Crystals of space group R-3m: calculated bulk modulus and band gap

This memo reports the bulk modulus and band gap of 11 crystals of space group R-3m. All values were calculated with LDA using the unnamed code.

| crystal | bulk modulus (GPa) | band gap (eV) |
|---|---|---|
| YOF | 160 | 5.0 |
| CaZrN2 | 188 | 0.3 |
| Al4C3 | 173 | 1.3 |
| MgZnO2 | 189 | 2.9 |
| Bi2Te2Se | 41 | 0.1 |
| PbI2 | 16 | 1.9 |
| TaCuN2 | 230 | 0.3 |
| PbSnS2 | 65 | 0.2 |
| Li | 15 | 0.0 |
| CrN | 297 | 0.0 |
| Ba2CuO2Br | 52 | 2.2 |

Separating the 3 crystals that contain oxygen from the rest gives mean band gaps of 3.4 eV and 0.5 eV, respectively. Comparing band gap with bulk modulus across the table does not reveal a consistent trend. As is usual for LDA, the calculated band gaps tend to be smaller than measured values.